For 12 crystals of space group P3m1 that contain sulfur, the elastic constant C12 and minimum optical phonon frequency given in the table were obtained from MACE-MPA-0+D3(BJ) calculations performed with MACE 0.3.16.

| crystal | C12 (GPa) | min. optical phonon at Γ (cm⁻¹) |
|---|---|---|
| Al2CS | 102 | 151.70 |
| AlGaSeS | 33 | 28.90 |
| Zn5HgS6 | 61 | 26.76 |
| GaIn3S4 | 28 | 25.82 |
| Zr2Se3S | 19 | 24.33 |
| Hf2SeS3 | 27 | 21.97 |
| Ga4Se3S | 30 | 21.90 |
| Zn3Hg3SeS5 | 48 | 17.51 |
| GaTlS2 | 22 | 17.50 |
| Zn2Cd4SeS5 | 44 | 16.99 |
| Sn5SeS9 | 45 | 15.91 |
| Ga8Se5S3 | 31 | 14.75 |

The elastic constant C12 does not follow the minimum optical phonon frequency in any evident way across this set.